We calculated the lattice parameter c, Debye temperature, product of resistivity and mean free path and Poisson's ratio of 9 crystals of space group Pmm2. The method was PBEsol. The program was the unnamed code. The results are collected in the table below.

```
crystal  c (Å)  elastic Debye temperature (K)  resistivity × mean free path (×10⁻¹⁶ Ω m²)  Poisson's ratio
NiPtMo2  4.798                            427                                        8.89            0.305
NiIrSi2  4.933                            450                                       14.68            0.302
TaWCN    5.048                            632                                       59.26            0.212
WMoSiGe  5.445                            430                                       19.35            0.284
NiPdSi2  4.894                            370                                       12.90            0.377
VWSiC    6.246                            476                                       14.72            0.314
AgPtW2   5.000                            319                                       13.16            0.333
PtRhMo2  4.850                            471                                        8.63            0.265
Al2CuAg  4.920                            345                                       13.47            0.341
```

- The product of resistivity and mean free path is largest for TaWCN. Its value is 59.26 ×10⁻¹⁶ Ω m². The product of resistivity and mean free path is smallest for PtRhMo2. Its value is 8.63 ×10⁻¹⁶ Ω m².
- There is a tendency in the table. Crystals with a larger lattice parameter c generally show a larger product of resistivity and mean free path. It holds for most crystals, but not necessarily for all.
- Take VWSiC and TaWCN as a counterexample. Their lattice parameter c values are 6.246 Å and 5.048 Å. Their product of resistivity and mean free path values are 14.72 ×10⁻¹⁶ Ω m² and 59.26 ×10⁻¹⁶ Ω m². So VWSiC has the larger lattice parameter c, but its product of resistivity and mean free path is smaller.
- Compare TaWCN and AgPtW2. Their lattice parameter c is almost the same, 5.048 Å and 5.000 Å. Their product of resistivity and mean free path is clearly different, 59.26 ×10⁻¹⁶ Ω m² and 13.16 ×10⁻¹⁶ Ω m².
- Let us compare averages. The 4 crystals that contain tungsten have a mean product of resistivity and mean free path of 26.62 ×10⁻¹⁶ Ω m². The rest have a mean product of resistivity and mean free path of 11.71 ×10⁻¹⁶ Ω m².

One caution applies here. Some of these crystals exist only on paper. Calculations of this kind do not tell us whether all of them can be made.